## Calculated surface energy, work function and mean nearest-neighbour distance of films with (001) faces that contain tin

Calculations with PBEsol in SIESTA gave surface energy, work function and mean nearest-neighbour distance for 6 films with (001) faces that contain tin. The results are listed below.

```
crystal       crystal structure    film  surface energy (J/m²)  work function (eV)  mean nearest-neighbour distance (Å)
BaSn(001)                  Cmcm   9.5 Å                  0.672                 2.6                               3.2656
Sn(001)                     fcc   9.5 Å                  0.471                 4.1                               3.2581
AuSn4(001)                 Ccce  13.3 Å                  0.715                 4.1                               2.8068
CuAuSn(001)              I4/mmm  12.8 Å                  0.932                 4.5                               2.7088
Cu2AuSn(001)               Cmcm   8.8 Å                  1.193                 4.5                               2.6947
AgAu2Sn(001)               Cmcm  12.3 Å                  0.788                 4.7                               2.9148
```

AgAu2Sn(001) has the largest work function in the table, 4.7 eV. The smallest work function belongs to BaSn(001), with 2.6 eV. Sorted by work function, the crystals show a mostly rising surface energy. A crystal with a larger work function usually has a higher surface energy. AgAu2Sn(001) and Cu2AuSn(001) break the trend. The work function is larger for AgAu2Sn(001) (4.7 eV) than for Cu2AuSn(001) (4.5 eV). The surface energy is lower for AgAu2Sn(001) (0.788 J/m²) than for Cu2AuSn(001) (1.193 J/m²).